## Calculated elastic constant C33 and volume per atom for crystals of space group I4/m

The values in the table were obtained from PBE calculations in VASP and cover the elastic constant C33 and volume per atom of 9 crystals of space group I4/m.

| crystal | C33 (GPa) | volume per atom (Å³) |
|---|---|---|
| YSc4N5 | 359 | 12.21 |
| Sc4InN5 | 341 | 11.84 |
| YAl4N5 | 289 | 9.94 |
| Mg4ZnO5 | 262 | 9.70 |
| YIn4N5 | 232 | 13.42 |
| Ba2CaMoO6 | 210 | 15.09 |
| Sr2PtSO6 | 179 | 12.25 |
| Mg4ZnSe5 | 114 | 20.59 |
| Tl2Te5 | 34 | 37.73 |

The elastic constant C33 and the volume per atom mostly ran in opposite directions: crystals with a higher elastic constant C33 generally showed a smaller volume per atom. YSc4N5 did not follow this tendency. Its elastic constant C33 was higher than that of Mg4ZnO5 (359 GPa against 262 GPa), yet its volume per atom was larger, at 12.21 Å³ against 9.70 Å³. Among the crystals in the table, 4 contain nitrogen. Their mean elastic constant C33 came to 305 GPa, while the remaining crystals averaged 160 GPa.